### Computed longitudinal speed of sound and elastic constant C44 for crystals of three elements

We computed the longitudinal speed of sound and elastic constant C44 of 13 crystals of three elements at the PBEsol level in VASP, and the table gathers the values. The mean atomic mass is not produced by the calculations but is fixed by the formula.

| crystal | mean atomic mass (u) | longitudinal speed of sound (km/s) | C44 (GPa) |
|---|---|---|---|
| LiPF6 (R-3) | 19.0 | 4.00 | 22.08 |
| Be4Se3O (P-43m) | 36.1 | 6.56 | 82.21 |
| K3SeF (Pm-3m) | 43.1 | 4.11 | 12.09 |
| BaTiO3 (cubic perovskite) | 46.6 | 7.36 | 125.12 |
| LiZnAs (half-Heusler) | 49.1 | 4.98 | 49.22 |
| K2PtCl6 (Fm-3m) | 54.0 | 2.77 | 9.81 |
| Ti3InC (Pm-3m) | 54.1 | 6.94 | 88.03 |
| Zn6TeS5 (P3m1) | 56.7 | 4.99 | 26.18 |
| Rb3BrCl2 (P-3m1) | 67.9 | 2.92 | 12.33 |
| AlGa3Se6 (R3) | 71.0 | 4.39 | 16.86 |
| TiTa3C4 (P4/mmm) | 79.8 | 7.12 | 183.08 |
| HfAlCu2 (Heusler) | 83.1 | 4.80 | 75.61 |
| MgCdTe2 (P3m1) | 98.0 | 3.39 | 10.49 |

The elastic constant C44 ranges from 9.81 GPa for K2PtCl6 to 183.08 GPa for TiTa3C4. Crystals with a higher longitudinal speed of sound mostly show a higher elastic constant C44 too, although not every pair need follow this.

The trend does not hold for Zn6TeS5 and HfAlCu2. Although the longitudinal speed of sound of Zn6TeS5 is higher (4.99 km/s versus 4.80 km/s), its elastic constant C44 (26.18 GPa) is lower than that of HfAlCu2 (75.61 GPa). Of the crystals listed, 3 contain titanium. Their elastic constant C44 averages 132.08 GPa, against 31.69 GPa for the remaining ones.